The table below gives the maximum atomic spin moment and maximum gap near the Fermi level for 14 point defects in crystals that contain hafnium. All values were obtained from PBE calculations carried out in VASP 6.6.1. Prior to these calculations, the crystal structures were relaxed with PBEsol.

```
crystal     crystal structure                                          defect  max. spin moment of an atom (μB)  max. gap near the Fermi level (eV)
ZrHf2Si3N8                 P1       N vacancy (site 1 of 8), cell of 27 atoms                              0.10                                0.78
ZrHfSO3                  Pmm2               Zr interstitial, cell of 25 atoms                              0.01                                1.29
HfTi3O8                  Cmmm                                         12.5% N                              0.47                                1.45
Hf2TiVO8                   Pm                      Cl-doped, cell of 24 atoms                              1.60                                2.58
HfSnO4                P-42_1m                    Hf vacancy, cell of 47 atoms                              0.45                                2.60
ZrHfGe2O8                 I-4                       N-doped, cell of 24 atoms                              0.52                                2.61
ZrHfTiGeO8                I-4                      Nb-doped, cell of 48 atoms                              0.81                                2.88
ZrHfO4                  P-4m2  12.5% N, −1% biaxial strain in the (001) plane                              0.44                                2.93
HfPbO3                   Pbam      Pb vacancy (8-fold site), cell of 39 atoms                              0.00                                3.02
ZrHf2TiO8               P-42m                      Ta-doped, cell of 48 atoms                              0.41                                3.24
HfTiO4                 Pmn2_1                      Sc-doped, cell of 24 atoms                              0.12                                3.44
Hf2GeO6                  C222                       B-doped, cell of 36 atoms                              0.18                                3.85
HfO2                 P4_2/nmc                    Hf vacancy, cell of 47 atoms                              0.52                                3.88
Zr3HfO8                 I-42m                      Ta-doped, cell of 24 atoms                              0.61                                3.90
```

Within this set, the maximum gap near the Fermi level and the maximum atomic spin moment show no clear relation to each other. The 5 crystals that contain titanium have a mean maximum atomic spin moment of 0.68 μB, compared with 0.31 μB for the remaining crystals. Among the crystals considered, Cl-doped Hf2TiVO8 has the largest maximum atomic spin moment (1.60 μB), whereas the Pb vacancy in HfPbO3 has the smallest maximum atomic spin moment (0.00 μB).